### Computed ionisation energy, electron affinity and band gap for single layers

Below are 12 single layers. For each one the table gives the ionisation energy, electron affinity and band gap, as calculated with revTPSS in VASP. Structure relaxation was done separately, with PBE, ahead of the calculations reported here.

```
crystal,ionisation energy (eV),electron affinity (eV),band gap (eV)
GeSiC2,4.960,2.5,2.414
SiC,5.053,2.4,2.646
TiSn2S6,6.521,5.8,0.687
MgI2,6.597,2.7,3.935
B2CS,4.746,3.3,1.435
Mg3CdI8,6.541,3.9,2.658
Hf3TeSe2S3,5.503,4.9,0.589
GaAuBr4,5.524,4.7,0.825
SiGe3C4,4.918,2.6,2.300
SnSe2,6.157,5.3,0.850
GeC,4.875,2.7,2.194
PtSn2S6,6.443,4.8,1.610
```

At the top end of the electron affinity range sits TiSn2S6 with 5.8 eV, and at the bottom end sits SiC with 2.4 eV. There is a general tendency for the electron affinity to be smaller in crystals whose band gap is larger. Exceptions exist. For Mg3CdI8, the band gap is 2.658 eV and the electron affinity 3.9 eV, for SiGe3C4 they are 2.300 eV and 2.6 eV, so the band gap of Mg3CdI8 is larger while its electron affinity is larger. MgI2 and GeSiC2 are another exception: MgI2 has the larger band gap (3.935 eV against 2.414 eV), yet its electron affinity is larger (2.7 eV against 2.5 eV). The band gap of SiC is 2.646 eV, almost the same as the 2.658 eV of Mg3CdI8. Their electron affinity values are clearly apart, though, at 2.4 eV and 3.9 eV.